### Table of maximum shift of a host atom and density of states near the Fermi level: point defects in crystals that contain cobalt

The following table holds 7 point defects in crystals that contain cobalt together with their maximum shift of a host atom and density of states near the Fermi level, all calculated by me with PBEsol in VASP.

\begin{tabular}{lrrrr}
\hline
crystal & crystal structure & defect & max. shift of a host atom (Å) & DOS within 0.4 eV of the Fermi level (states/eV per atom) \\
\hline
CoSi2 & fluorite & Co-on-Si antisite, cell of 24 atoms & 0.016 & 0.41 \\
CoNi & P4/mmm & Co vacancy, cell of 31 atoms & 0.035 & 1.17 \\
FeCoPd & Imm2 & Fe-on-Co antisite, cell of 27 atoms & 0.043 & 1.07 \\
CoNiSi4 & R-3m & Ni vacancy, cell of 23 atoms & 0.083 & 0.26 \\
CaMnCoP2 & I-4m2 & Mn vacancy, cell of 24 atoms & 0.099 & 0.55 \\
LiCoAs & P4/nmm & Li-on-As antisite, cell of 24 atoms & 0.144 & 0.51 \\
LaCo2B2 & I4/mmm & Co vacancy, cell of 24 atoms & 0.308 & 0.51 \\
\hline
\end{tabular}

Among these crystals, the maximum shift of a host atom of the Co vacancy in LaCo2B2 is largest, at 0.308 Å, while that of the Co-on-Si antisite in CoSi2 is smallest, at 0.016 Å. Sorting the crystals by density of states near the Fermi level does not bring their maximum shift of a host atom into any recognisable order.